# Computed gap between filled and empty levels and maximum atomic spin moment across point defects in crystals that contain nitrogen

Below are 10 point defects in crystals that contain nitrogen. For each, the table gives gap between filled and empty levels and maximum atomic spin moment, calculated with PBE in CP2K 2026.2. The structures were relaxed beforehand with PBEsol, a different method.

```
crystal     crystal structure                                                                                         defect  gap between filled and empty levels (eV)  max. spin moment of an atom (μB)
ZnCdC4S4N4                I-4                                                                    C vacancy, cell of 27 atoms                                      0.81                              1.14
Zr3Si3N8                   R3                                                                      C-doped, cell of 28 atoms                                      0.96                              0.76
YAl2GaN4                P-42m                                                                    Y vacancy, cell of 31 atoms                                      0.74                              0.72
Si3N4                   I-43d                                                             Si-on-N antisite, cell of 28 atoms                                      0.41                              0.72
SiGeN2O                  P2_1                                                                                        8.33% S                                      0.77                              0.68
Ca2NCl                   R-3m                                                                     Ge-doped, cell of 28 atoms                                      0.00                              0.67
Y6ScAlN8                 C2/m                                                                                        6.25% C                                      0.02                              0.55
Al2B3N5                    C2                                                      N vacancy (site 2 of 3), cell of 29 atoms                                      0.43                              0.44
Sc2AlGaN4                P3m1                                                               N interstitial, cell of 33 atoms                                      0.33                              0.39
ZnSiN2                    R3m  N vacancy (next to 3 Si and 1 Zn), −1.2% biaxial strain in the (0001) plane, cell of 27 atoms                                      0.00                              0.24
```

- A similar maximum atomic spin moment does not mean a similar gap between filled and empty levels. SiGeN2O with 8.33% S and Ge-doped Ca2NCl show this: 0.68 μB and 0.67 μB, but 0.77 eV and 0.00 eV.
- There is a tendency here. Crystals with a larger maximum atomic spin moment mostly show a larger gap between filled and empty levels too.
- Not every crystal fits. Ge-doped Ca2NCl has a larger maximum atomic spin moment than the N interstitial in Sc2AlGaN4 (0.67 μB against 0.39 μB), but a smaller gap between filled and empty levels (0.00 eV against 0.33 eV).